Defect formation energy, maximum shift of a host atom and outward shift of the neighbours across point defects in crystals that contain thorium

The table below lists the defect formation energy, maximum shift of a host atom and outward shift of the neighbours of 7 point defects in crystals that contain thorium, all calculated with PET-OMat-S in UPET.

```
crystal   crystal structure                                                defect  defect formation energy (eV)  max. shift of a host atom (Å)  mean outward shift of neighbours (Å)
Th3Au4                  R-3            Au vacancy (site 3 of 3), cell of 27 atoms                         1.858                           0.37                                 -0.05
ThNi2           cubic Laves                          Th vacancy, cell of 23 atoms                        -1.464                           0.72                                 -0.09
Th2Cu                I4/mcm                   Cu-on-Th antisite, cell of 24 atoms                         1.259                           0.31                                 -0.06
Th2SiGe              Pmc2_1  Th vacancy (next to 4 Ge and 3 Si), cell of 31 atoms                         2.933                           0.14                                 -0.02
Th2Ni17            P6_3/mmc    Ni-on-Th antisite (18-fold site), cell of 38 atoms                         5.267                           0.09                                 -0.03
ThRu2Ge2             I4/mmm                   Ru-on-Th antisite, cell of 25 atoms                         4.789                           0.16                                  0.01
Th3LaZn2               Fmm2                          Zn vacancy, cell of 23 atoms                         1.261                           0.08                                  0.03
```

There is a general tendency for the maximum shift of a host atom to be smaller where the outward shift of the neighbours is larger, with some exceptions. One exception is the Ru-on-Th antisite in ThRu2Ge2 compared with the Ni-on-Th antisite in Th2Ni17: the outward shift of the neighbours of the Ru-on-Th antisite in ThRu2Ge2 is larger (0.01 Å against -0.03 Å), but its maximum shift of a host atom is larger, at 0.16 Å against 0.09 Å.

For the defect energies, the atoms are taken from or given to the pure elements, and the defects carry no charge.